Calculated electron affinity and surface energy for films with (11-20) faces that contain sulfur

Using GPAW with r2SCAN, we computed the electron affinity and surface energy of 10 films with (11-20) faces that contain sulfur. The table gives the values.

| crystal | crystal structure | film | electron affinity (eV) | surface energy (J/m²) |
|---|---|---|---|---|
| Zn2TeS(11-20) | R3m | 6.1 Å | 3.55 | 0.327 |
| Cd2HgS3(11-20) | P3m1 | 4.1 Å | 3.96 | 0.329 |
| Zn4SeS3(11-20) | P3m1 | 3.8 Å | 2.92 | 0.374 |
| Zn2BeSeS2(11-20) | P3m1 | 7.5 Å | 3.01 | 0.390 |
| KInS2(11-20) | R-3m | 5.9 Å | 2.61 | 0.441 |
| NaS(11-20) | P6_3/mmc | 11.2 Å | 2.75 | 0.467 |
| MgCdSeS(11-20) | P3m1 | 6.2 Å | 3.45 | 0.478 |
| MgS2(11-20) | R-3m | 3.9 Å | 3.80 | 0.532 |
| KLuS2(11-20) | R-3m | 8.0 Å | 1.90 | 0.728 |
| NaCrS2(11-20) | R-3m | 5.3 Å | 3.94 | 1.084 |

Of the crystals in the table, Cd2HgS3(11-20) had the largest electron affinity (3.96 eV) and KLuS2(11-20) the smallest electron affinity (1.90 eV). We found no clear connection between the electron affinity and the surface energy of these crystals. The electron affinity hardly separated Cd2HgS3(11-20) (3.96 eV) from NaCrS2(11-20) (3.94 eV). The surface energy did: 0.329 J/m² for Cd2HgS3(11-20), 1.084 J/m² for NaCrS2(11-20).